## Distance to the site's neighbours and change in volume per atom for point defects in crystals that contain tungsten

The table lists distance to the site's neighbours and change in volume per atom for 7 point defects in crystals that contain tungsten. I calculated all values with PET-OMat-S+D3(BJ) in UPET.

\begin{tabular}{lrrrr}
\hline
crystal & crystal structure & defect & mean distance to neighbours (Å) & change in volume (\%) \\
\hline
W3MoSe3S5 & Cm & 20\% P & 2.4499 & -0.98 \\
WSe2 & P6\_3/mmc & 12.5\% V, −0.5\% biaxial strain in the (0001) plane & 2.4842 & -0.85 \\
W2Mo2TeS7 & P3m1 & N-doped, cell of 36 atoms & 2.0352 & -0.79 \\
W3MoSe5S3 & P3m1 & P-doped, cell of 36 atoms & 2.4343 & -0.53 \\
WTeSe & P3m1 & Sc-doped, cell of 36 atoms & 2.6442 & 0.83 \\
W2TeSe2S & P3m1 & 25\% Br & 2.7226 & 1.27 \\
W2SeS3 & Pmm2 & Bi-doped, cell of 24 atoms & 2.8516 & 2.30 \\
\hline
\end{tabular}

Bi-doped W2SeS3 has the largest distance to the site's neighbours in the table, 2.8516 Å. N-doped W2Mo2TeS7 has the smallest, 2.0352 Å. A larger distance to the site's neighbours tends to go with a larger change in volume per atom, though not in every case. Compare W3MoSe3S5 with 20% P and N-doped W2Mo2TeS7. The distance to the site's neighbours of W3MoSe3S5 with 20% P is larger (2.4499 Å against 2.0352 Å), but its change in volume per atom, -0.98 %, is smaller than that of N-doped W2Mo2TeS7, -0.79 %.